## Crystals of two elements: formation energies

For 14 crystals of two elements, formation energies were calculated with PBEsol using the unnamed code. The results are listed below. The mean atomic mass needs no calculation. It is fixed by the formula.

| crystal | structure | mean atomic mass (u) | formation energy (eV/atom) |
|---|---|---|---|
| AlH3 | R-3c | 8 | −0.03 |
| LiCl | CsCl type | 21 | −1.62 |
| CaO | CsCl type | 28 | −2.58 |
| KF | CsCl type | 29 | −2.63 |
| ZrO2 | cotunnite | 41 | −3.45 |
| FeAl | CsCl type | 41 | −0.34 |
| NaSe | P6_3/mmc | 51 | −0.80 |
| SbO2 | C2/c | 51 | −1.41 |
| SrO | CsCl type | 52 | −2.44 |
| CoGa | CsCl type | 64 | −0.33 |
| HfO2 | cotunnite | 70 | −3.47 |
| Sr2Sb | I4/mmm | 99 | −0.89 |
| SrTe | CsCl type | 108 | −1.53 |
| W5Ge3 | I4/mcm | 142 | 0.13 |

Values of formation energy range from −3.47 eV/atom for HfO2 to 0.13 eV/atom for W5Ge3. In this table, formation energy and mean atomic mass show no clear relation. Of the crystals, 5 contain oxygen. Their formation energy averages −2.67 eV/atom, against −0.89 eV/atom for the remainder.